**Crystals of space group R3m, density of states near the Fermi level and Fermi velocity**

I calculated the density of states near the Fermi level and Fermi velocity of 15 crystals of space group R3m with PBEsol, using Quantum ESPRESSO, and collected the results in the table below.

| crystal | DOS within 0.2 eV of the Fermi level (states/eV per atom) | mean Fermi velocity (×10⁵ m/s) |
|---|---|---|
| WSiC2 | 0.39 | 3.5 |
| AlInSbN | 0.25 | 4.5 |
| SiPbBi2 | 0.42 | 5.7 |
| InCuTeS | 0.29 | 3.5 |
| NiCuTeSe | 0.62 | 5.5 |
| ZnIrAs2 | 0.43 | 5.7 |
| ZnRuAs2 | 0.74 | 3.8 |
| Co2CuAg | 0.55 | 5.0 |
| NiCu2Ag | 0.55 | 5.3 |
| HgSnN2 | 0.24 | 2.0 |
| TiNbCN | 0.34 | 6.4 |
| InAgAu | 0.32 | 9.8 |
| TaNbCN | 0.30 | 7.9 |
| TiAl2Cu | 0.57 | 3.2 |
| FeAgAsCl | 0.58 | 2.1 |

Knowing the density of states near the Fermi level of a crystal in this table tells little about its Fermi velocity. I split the table into the 4 crystals that contain nitrogen and the others. The mean density of states near the Fermi level is 0.28 states/eV per atom for the first group and 0.50 states/eV per atom for the second. I find the highest density of states near the Fermi level for ZnRuAs2 (0.74 states/eV per atom) and the lowest density of states near the Fermi level for HgSnN2 (0.24 states/eV per atom).